Calculated density of states near the Fermi level and work function for films that contain silicon

Below are 8 films that contain silicon with their density of states near the Fermi level and work function, all computed at the PBEsol level using CP2K.

| crystal | crystal structure | film | DOS within 0.2 eV of the Fermi level (states/eV per atom) | work function (eV) |
|---|---|---|---|---|
| LaMnSi2(001) | Cmcm | 4.0 Å | 0.6 | 3.499 |
| CaAlSi(11-20) | P-6m2 | 4.2 Å | 1.2 | 3.726 |
| VSi2(0001) | P6_422 | 10.6 Å | 0.6 | 4.338 |
| Hf5Si2Ge3Te5(100) | – | 10 Å, Si at the surface | 0.3 | 4.391 |
| SiSn(11-20) | NiAs type | 5.7 Å | 0.5 | 4.482 |
| ZrSi2(001) | Cmcm | 7.3 Å | 0.4 | 4.500 |
| Ni2Si(001) | Pnma | 7.0 Å | 0.5 | 4.543 |
| PdPtSi(10-10) | P-62m | 16.7 Å | 0.2 | 4.941 |

Broadly, a larger work function goes with a lower density of states near the Fermi level in this set. Despite a work function of 4.543 eV, larger than the 4.391 eV of Hf5Si2Ge3Te5(100), Ni2Si(001) has a density of states near the Fermi level of 0.5 states/eV per atom, which is higher than the 0.3 states/eV per atom of Hf5Si2Ge3Te5(100). Of all entries, CaAlSi(11-20) has the highest density of states near the Fermi level, at 1.2 states/eV per atom, and PdPtSi(10-10) the lowest, at 0.2 states/eV per atom.